Below, 10 crystals that contain tantalum are compared by their formation energy, Young's modulus and bulk modulus. Every entry is a calculated result, obtained with MACE-MPA-0 in MACE.

```
crystal      structure  formation energy (eV/atom)  Young's modulus (GPa)  bulk modulus (GPa)
YTaW3Mo            R3m                       0.102                 179.16                 207
Ta2Ga         P6_3/mmc                      -0.125                 187.73                 203
Zr2Ta5NbSi4       Cmm2                      -0.608                 259.78                 199
Ta5NbCN2            P1                      -0.781                 289.43                 287
Ta3NbV2N6           P3                      -0.956                 267.48                 294
TaNb3P4           Imm2                      -0.965                 283.69                 194
Li4TaNb3O12         R3                      -2.704                 142.91                 100
YTaNbInO8           P2                      -2.877                 124.62                 138
ScTaNbAlO8          P2                      -3.121                 187.18                 184
Dy2TaNbO8           P2                      -3.372                 168.59                 148
```

The formation energy ranges from -3.372 eV/atom for Dy2TaNbO8 to 0.102 eV/atom for YTaW3Mo. The table shows a tendency for the bulk modulus to grow as the formation energy grows. The tendency does not hold for Ta2Ga and Ta3NbV2N6: Ta2Ga has the higher formation energy, -0.125 eV/atom against -0.956 eV/atom, but a lower bulk modulus, 203 GPa against 294 GPa. Among the 4 entries that contain oxygen, the mean formation energy is -3.018 eV/atom. Among the other entries, it is -0.555 eV/atom. With formation energies of -0.956 eV/atom and -0.965 eV/atom, Ta3NbV2N6 and TaNb3P4 are close in formation energy. In bulk modulus they are far apart, at 294 GPa and 194 GPa.